**Crystals that contain molybdenum and their elastic constant C44, shear modulus and minimum optical phonon frequency**

This table presents the elastic constant C44, shear modulus and minimum optical phonon frequency of 8 crystals that contain molybdenum. The values were computed with PET-MAD-S 1.6 using UPET 0.3.1. The mean atomic mass given in the table is derived from the composition rather than from the calculations.

```json
[
  {"crystal": "WMoO6", "structure": "P4/mmm", "C44 (GPa)": 63.24, "shear modulus (GPa)": 116, "min. optical phonon at Γ (cm⁻¹)": -339.7, "mean atomic mass (u)": 47.0},
  {"crystal": "TiMoN2", "structure": "P-3m1", "C44 (GPa)": 233.24, "shear modulus (GPa)": 181, "min. optical phonon at Γ (cm⁻¹)": 201.6, "mean atomic mass (u)": 43.0},
  {"crystal": "Ta2Mo2Si7Ge", "structure": "P4mm", "C44 (GPa)": 189.02, "shear modulus (GPa)": 157, "min. optical phonon at Γ (cm⁻¹)": 86.1, "mean atomic mass (u)": 68.6},
  {"crystal": "HfMoN2", "structure": "P-3m1", "C44 (GPa)": 202.61, "shear modulus (GPa)": 150, "min. optical phonon at Γ (cm⁻¹)": 140.8, "mean atomic mass (u)": 75.6},
  {"crystal": "AlMoC", "structure": "P31m", "C44 (GPa)": 83.62, "shear modulus (GPa)": 102, "min. optical phonon at Γ (cm⁻¹)": 192.9, "mean atomic mass (u)": 45.0},
  {"crystal": "HfMoSiC", "structure": "R3m", "C44 (GPa)": 97.26, "shear modulus (GPa)": 92, "min. optical phonon at Γ (cm⁻¹)": 150.6, "mean atomic mass (u)": 78.6},
  {"crystal": "TaMoC2", "structure": "P-6", "C44 (GPa)": 153.89, "shear modulus (GPa)": 136, "min. optical phonon at Γ (cm⁻¹)": 132.1, "mean atomic mass (u)": 75.2},
  {"crystal": "Nb2Mo", "structure": "P-3m1", "C44 (GPa)": 47.81, "shear modulus (GPa)": 38, "min. optical phonon at Γ (cm⁻¹)": 145.8, "mean atomic mass (u)": 93.9}
]
```

A higher shear modulus is usually accompanied by a higher elastic constant C44 in this table. Not every pair follows the trend. WMoO6, whose shear modulus is higher than that of HfMoSiC (116 GPa versus 92 GPa), has an elastic constant C44 of 63.24 GPa, which is lower than the 97.26 GPa found for HfMoSiC. The elastic constant C44 is highest for TiMoN2, with 233.24 GPa, and lowest for Nb2Mo, with 47.81 GPa. The negative entries among the phonon frequencies represent imaginary modes, and a structure that has them is not stable in the form for which they were computed.